The following table gives calculated band gap and electron affinity for 16 films that contain tellurium. The calculations used HSE06@PBE and were carried out with GPAW. Prior to these calculations, all structures had been relaxed using PBEsol.

| crystal | crystal structure | film | band gap (eV) | electron affinity (eV) |
|---|---|---|---|---|
| Zn3Te2S(11-20) | P3m1 | 4.1 Å | 3.473 | 2.70 |
| Zn3Te2Se(100) | Imm2 | 4.2 Å | 3.314 | 2.74 |
| ZnCd2Te2S(11-20) | P3m1 | 4.3 Å | 2.917 | 3.11 |
| SrTe(110) | rock salt | 9.4 Å | 2.500 | 2.19 |
| Mg3HgTe3S(11-20) | P3m1 | 8.9 Å | 2.435 | 3.45 |
| Be3Te2S(110) | – | 12 Å, S at the surface | 2.288 | 3.17 |
| CaPbTe2(11-20) | – | 9 Å, Te at the surface | 1.972 | 2.97 |
| LiBiTeSe(100) | Pmn2_1 | 4.5 Å | 1.802 | 3.40 |
| NaGaTe2(101) | I4/mcm | 10.4 Å | 1.526 | 3.80 |
| RbAuTe(001) | Pmma | 14.4 Å | 1.458 | 2.43 |
| PbTe(001) | rock salt | 12.9 Å | 1.424 | 3.33 |
| Ge4Te2SeS(010) | Cm | 4.0 Å | 1.103 | 3.71 |
| Ge4SnTe3Se2(010) | Cm | 8.2 Å | 0.987 | 3.83 |
| Ge2SnTe3(010) | Cm | 4.2 Å | 0.851 | 3.64 |
| Ge4SnTe5(010) | Cm | 4.2 Å | 0.711 | 3.76 |
| Ge2SnTe2Se(11-20) | P3m1 | 6.3 Å | 0.634 | 4.09 |

As a tendency, the band gap is smaller for crystals whose electron affinity is larger. One case that departs from this is Mg3HgTe3S(11-20), whose electron affinity of 3.45 eV exceeds the 2.43 eV of RbAuTe(001), while its band gap of 2.435 eV is larger than the 1.458 eV of RbAuTe(001). Another exception is found for NaGaTe2(101) and Ge2SnTe3(010). Of the two, NaGaTe2(101) has the larger electron affinity, at 3.80 eV against 3.64 eV, while its band gap (1.526 eV) is larger than that of Ge2SnTe3(010) (0.851 eV). Of the crystals listed, Zn3Te2S(11-20) has the largest band gap (3.473 eV) and Ge2SnTe2Se(11-20) the smallest (0.634 eV). Averaged over the 3 crystals that contain zinc, the band gap is 3.235 eV, while the remaining crystals average 1.515 eV.